We calculated the elastic constant C13, bulk modulus and shear modulus of 11 crystals that contain cobalt. The method was SevenNet-l3i5, and the program was SevenNet 0.13.0. The results are in the table. The mean atomic mass came from the formula alone, not from the calculations.

<table>
<tr><th>crystal</th><th>structure</th><th>C13 (GPa)</th><th>bulk modulus (GPa)</th><th>shear modulus (GPa)</th><th>mean atomic mass (u)</th></tr>
<tr><td>TaNbCo9Mo</td><td>R3m</td><td>164.5</td><td>229</td><td>63</td><td>75.02</td></tr>
<tr><td>Al4Fe2CoRh</td><td>P4/mmm</td><td>153.4</td><td>209</td><td>98</td><td>47.68</td></tr>
<tr><td>FeCo6Pt</td><td>P4/mmm</td><td>190.6</td><td>209</td><td>83</td><td>75.57</td></tr>
<tr><td>TiCo4Mo</td><td>P-6m2</td><td>149.7</td><td>208</td><td>66</td><td>63.26</td></tr>
<tr><td>Ta3Co3SiGe2</td><td>P-62m</td><td>181.1</td><td>205</td><td>68</td><td>99.22</td></tr>
<tr><td>VCo3Si4</td><td>R3</td><td>151.4</td><td>195</td><td>72</td><td>42.51</td></tr>
<tr><td>TiNbAl2Co8</td><td>P3m1</td><td>128.6</td><td>186</td><td>55</td><td>55.52</td></tr>
<tr><td>Co2IrSi6</td><td>P-3m1</td><td>148.4</td><td>165</td><td>19</td><td>53.18</td></tr>
<tr><td>Co7Cu</td><td>P4/mmm</td><td>138.6</td><td>156</td><td>67</td><td>59.51</td></tr>
<tr><td>Al2CoAg</td><td>P4/mmm</td><td>102.7</td><td>129</td><td>33</td><td>55.19</td></tr>
<tr><td>MnCoP</td><td>P-62m</td><td>90.6</td><td>128</td><td>69</td><td>48.28</td></tr>
</table>

Elastic constant C13 and bulk modulus tended to rise together. A higher elastic constant C13 usually came with a higher bulk modulus. An exception appeared with Ta3Co3SiGe2. Its elastic constant C13 of 181.1 GPa exceeded the 153.4 GPa of Al4Fe2CoRh. Its bulk modulus of 205 GPa was nonetheless lower than that of Al4Fe2CoRh, which was 209 GPa.

The highest elastic constant C13 belonged to FeCo6Pt. It came to 190.6 GPa. The lowest belonged to MnCoP, at 90.6 GPa. Compare TiCo4Mo with Co2IrSi6. Their elastic constant C13 values were close, 149.7 GPa and 148.4 GPa. Their bulk modulus values, 208 GPa and 165 GPa, were clearly apart.